## Table of band gap and mean nearest-neighbour distance for crystals that contain lithium

For 10 crystals that contain lithium, band gap and mean nearest-neighbour distance were calculated with LDA using SIESTA 5.4.2. The results are listed below. With LDA, calculated band gaps tend to fall below measured values.

| crystal | band gap (eV) | mean nearest-neighbour distance (Å) |
|---|---|---|
| LiBr (zinc blende) | 5.0 | 2.4825 |
| LiTaO3 (Cmcm) | 3.6 | 1.8814 |
| KNaLi2Te2 (Pmma) | 2.1 | 2.9388 |
| Li5GaTeN2 (P4/mmm) | 0.5 | 2.0827 |
| CaLi2ZrO4 (P-3m1) | 0.3 | 2.0625 |
| LiZnN (P4_2/mmc) | 0.3 | 2.0971 |
| LiInW2O6 (Fm-3m) | 0.0 | 2.1073 |
| LiO (P4_2/mmc) | 0.0 | 1.8776 |
| LiPd2Sn (Heusler) | 0.0 | 2.6896 |
| Li2CuPb (F-43m) | 0.0 | 2.7249 |

No clear link between band gap and mean nearest-neighbour distance appears in these data. KNaLi2Te2 has the largest mean nearest-neighbour distance, 2.9388 Å, and LiO the smallest, 1.8776 Å.